This table covers volume per atom and lattice parameter c for 7 crystals of space group I4_1md that contain arsenic. The numbers come from calculations. They were run in VASP 6.6.1 with r2SCAN. The atomic mass values are not results of the calculations. They follow from the composition in the formula.

| crystal | mean atomic mass (u) | volume per atom (Å³) | c (Å) |
|---|---|---|---|
| MoAs | 85.44 | 16.2 | 11.59 |
| WAs | 129.38 | 16.3 | 11.54 |
| TaAs | 127.94 | 17.4 | 11.74 |
| NbAs | 83.91 | 17.6 | 11.77 |
| YRhAs | 88.91 | 19.9 | 15.11 |
| CaCuAs | 59.52 | 20.2 | 14.32 |
| LaRhAs | 105.58 | 22.0 | 14.98 |

LaRhAs has the largest volume per atom in the table, at 22.0 Å³. MoAs has the smallest, at 16.2 Å³. The volume per atom and the lattice parameter c tend to rise together. A larger volume per atom usually comes with a larger lattice parameter c. Some crystals may not follow. WAs and MoAs break this trend. WAs has the larger volume per atom of the two, 16.3 Å³ against 16.2 Å³. Yet its lattice parameter c is smaller: 11.54 Å against 11.59 Å.